In the following table I have gathered the volume per atom and density of 11 crystals of space group P3m1 that contain antimony, which were obtained from PBE calculations carried out in VASP. The mean atomic mass is listed for reference. It was not computed. It is fixed by the formula.

```
crystal	volume per atom (Å³)	mean atomic mass (u)	density (g/cm³)
HfCdSb2	30.42	134	7.294
AlIn3Sb4	34.86	107	5.112
AlGaInSb3	32.20	96	4.957
In2BSb2As	27.96	93	5.533
CaZnCdSb2	27.99	92	5.475
In3SbP2	29.62	88	4.936
Ga3Sb2P	26.90	81	4.975
AlGa2InSbAs3	26.75	78	4.871
Ga3Sb2N	23.78	78	5.431
AlGa2SbP2	23.86	58	4.061
Al6SbAs5	24.60	55	3.703
```

The mean atomic mass and the density tend to rise together in this table. A crystal with a higher mean atomic mass will most often have a higher density. A few may break the pattern. The trend does not hold for every pair. Compare AlGaInSb3 with Ga3Sb2N. The mean atomic mass of AlGaInSb3 is 96 u, that of Ga3Sb2N is 78 u. But the density of AlGaInSb3 is lower, at 4.957 g/cm³ against 5.431 g/cm³. AlGaInSb3 is less dense than Ga3Sb2N, even though its atoms are heavier. The reason is that they take up more room: 32.20 Å³ per atom against 23.78 Å³. Another exception is AlIn3Sb4 compared with In2BSb2As. The mean atomic mass of AlIn3Sb4 is higher (107 u vs. 93 u). Its density, however, is lower (5.112 g/cm³ vs. 5.533 g/cm³). Compare AlIn3Sb4 and In2BSb2As. The atoms of AlIn3Sb4 are heavier, yet AlIn3Sb4 is less dense. The volume per atom settles it: 34.86 Å³ for AlIn3Sb4, 27.96 Å³ for In2BSb2As. Compare two groups. Group one: the 5 crystals that contain aluminium, with a mean density of 4.541 g/cm³. Group two: the rest, with 5.607 g/cm³. For HfCdSb2 the density is 7.294 g/cm³. No crystal in the table goes above that. For Al6SbAs5 it is 3.703 g/cm³, and none goes below. Some of these crystals exist only on paper. Calculations like these do not settle whether they can be made.